The table below lists the densities of states near the Fermi level of 6 crystals that contain platinum, calculated with PBEsol in SIESTA. The mean atomic mass is determined by the formula of each crystal and is therefore independent of the calculations.

```
crystal     structure  mean atomic mass (u)  DOS within 0.2 eV of the Fermi level (states/eV per atom)
Fe4CoNiPt2       Amm2                  91.4                                                      0.962
CoCuPt           P3m1                 105.9                                                      0.926
MnFeNiPt          R3m                  91.1                                                      0.910
Fe3Pt2         I4/mmm                 111.5                                                      0.851
YZrPt4          F-43m                 160.1                                                      0.595
In8CdPt          C222                 122.6                                                      0.442
```

An inverse relation between density of states near the Fermi level and mean atomic mass is apparent. Crystals whose density of states near the Fermi level is higher generally have a lower mean atomic mass, though not in every case. An exception is Fe4CoNiPt2. Its density of states near the Fermi level (0.962 states/eV per atom) is higher than that of MnFeNiPt (0.910 states/eV per atom), yet its mean atomic mass, 91.4 u, is higher than the 91.1 u of MnFeNiPt. Of the crystals in the table, 3 contain iron. Their density of states near the Fermi level averages 0.908 states/eV per atom, against 0.654 states/eV per atom for the others. Of all entries, Fe4CoNiPt2 has the highest density of states near the Fermi level and In8CdPt the lowest density of states near the Fermi level, at 0.962 states/eV per atom and 0.442 states/eV per atom respectively.